Band gaps for crystals that contain oxygen

I computed band gaps for 9 crystals that contain oxygen with PBE0@PBE, using GPAW 26.7.0. The results are in the table. All structures had been relaxed with PBEsol first. The mean atomic mass follows from the formula alone.

\begin{tabular}{lrrr}
\hline
crystal & structure & band gap (eV) & mean atomic mass (u) \\
\hline
Al2O3 & C2/m & 7.21 & 20.4 \\
SnO2 & C2/c & 3.48 & 50.2 \\
LiHf2InO6 & Pmm2 & 4.44 & 57.5 \\
ZnCdWMoO8 & P2 & 4.98 & 48.8 \\
TaGaO4 & I4\_1/amd & 6.47 & 52.4 \\
SrCa3Al6O13 & R3m & 6.09 & 25.1 \\
Ga2O3 & C2/m & 4.75 & 37.5 \\
SrCdS2O8 & Amm2 & 5.77 & 32.7 \\
SiO2 & P4\_32\_12 & 8.17 & 20.0 \\
\hline
\end{tabular}

Crystals with a larger band gap mostly have a lower mean atomic mass. One exception: TaGaO4 has a larger band gap than Ga2O3, 6.47 eV against 4.75 eV, but its mean atomic mass is higher, 52.4 u against 37.5 u.

Not all of these crystals are known to be makeable. Some are only hypothetical, and calculations like these do not settle the question.